**Calculated formation energy and Young's modulus of crystals that contain hafnium**

This table holds 9 crystals that contain hafnium. Each row gives the formation energy and Young's modulus, calculated with SevenNet-l3i5 in SevenNet.

<table>
<tr><th>crystal</th><th>structure</th><th>formation energy (eV/atom)</th><th>Young's modulus (GPa)</th></tr>
<tr><td>Zr3Hf2NbC3N3</td><td>P31m</td><td>−1.201</td><td>331</td></tr>
<tr><td>HfVN2</td><td>P4/mmm</td><td>−1.368</td><td>230</td></tr>
<tr><td>HfTa4NbSi12</td><td>I222</td><td>−0.507</td><td>221</td></tr>
<tr><td>HfTa3O8</td><td>C2/m</td><td>−2.767</td><td>186</td></tr>
<tr><td>HfTiNbVSi8</td><td>Cm</td><td>−0.508</td><td>165</td></tr>
<tr><td>Hf4SO7</td><td>P1</td><td>−3.174</td><td>161</td></tr>
<tr><td>Zr3Hf3O2</td><td>C2</td><td>−1.373</td><td>124</td></tr>
<tr><td>HfTiS4</td><td>P2_12_12</td><td>−1.304</td><td>92</td></tr>
<tr><td>ZrHfTi2S8</td><td>P2</td><td>−1.289</td><td>89</td></tr>
</table>

We find no clear link between the Young's modulus and the formation energy in these crystals.